Calculated maximum zone-centre phonon frequency without LO shift, volume per atom and band gap of crystals of space group P-42m

6 crystals of space group P-42m listed. Their maximum zone-centre phonon frequency without LO shift, volume per atom and band gap were calculated with PBEsol, run in CP2K.

```
crystal     max. phonon at Γ, no LO shift (cm⁻¹)  volume per atom (Å³)  band gap (eV)
BaLi2I4                                    313.3                  44.5            3.3
GeSnPb6                                    158.5                  39.0            0.0
Al2GaInSb4                                 310.8                  31.2            0.2
Si6GeSn                                    462.5                  22.4            0.0
YAlGa2N4                                   683.2                  12.8            1.4
GeSnC6                                     980.7                   9.5            0.7
```

For volume per atom, BaLi2I4 is at the top with 44.5 Å³ and GeSnC6 at the bottom with 9.5 Å³. Volume per atom and maximum zone-centre phonon frequency without LO shift tend to move in opposite directions here. There are exceptions. One case that does not fit: BaLi2I4 against GeSnPb6. The volume per atom of BaLi2I4 is larger (44.5 Å³ against 39.0 Å³). Its maximum zone-centre phonon frequency without LO shift is higher (313.3 cm⁻¹ against 158.5 cm⁻¹).